# Table of net spin moment per atom and density of states near the Fermi level for films that contain arsenic

This entry gives the calculated net spin moment per atom and density of states near the Fermi level for 10 films that contain arsenic, obtained with PBE in the unnamed code.

```
crystal,crystal structure,film,net moment per atom (μB),DOS within 0.2 eV of the Fermi level (states/eV per atom)
Mn2AlAs(100),P2_1,4.7 Å,1.49,0.58
MnCuAs(010),Pnma,3.7 Å,1.38,0.80
Mn4Al2SbAs(100),–,"10 Å, As at the surface",1.30,0.65
AlFe6AsN2(100),I-42m,5.2 Å,1.00,0.97
KFe2As2(101),I4/mmm,3.6 Å,0.87,0.66
TiMnSbAs(11-20),P3m1,5.6 Å,0.84,0.72
HfFe2Ni2As2(001),–,"8 Å, Fe at the surface",0.81,1.01
Y5Mn5Al3As2(100),–,"10 Å, As at the surface",0.80,1.03
FeMoAs2(100),Pmn2_1,10.0 Å,0.60,0.72
HfCo2Ni2As2(001),–,"8 Å, Co at the surface",0.40,1.04
```

The table places Mn2AlAs(100) at the top in net spin moment per atom with 1.49 μB and HfCo2Ni2As2(001) at the bottom with 0.40 μB. As a rule, the density of states near the Fermi level is lower where the net spin moment per atom is larger, with some exceptions. One exception involves MnCuAs(010) and KFe2As2(101). The net spin moment per atom of MnCuAs(010) (1.38 μB) exceeds that of KFe2As2(101) (0.87 μB), while its density of states near the Fermi level (0.80 states/eV per atom) is higher than that of KFe2As2(101) (0.66 states/eV per atom). Another exception appears with FeMoAs2(100) and AlFe6AsN2(100). Although AlFe6AsN2(100) has the larger net spin moment per atom, 1.00 μB compared with 0.60 μB for FeMoAs2(100), its density of states near the Fermi level of 0.97 states/eV per atom is higher than that of FeMoAs2(100), which is 0.72 states/eV per atom. The mean net spin moment per atom is 1.16 μB for the 5 crystals that contain manganese and 0.74 μB for all other entries.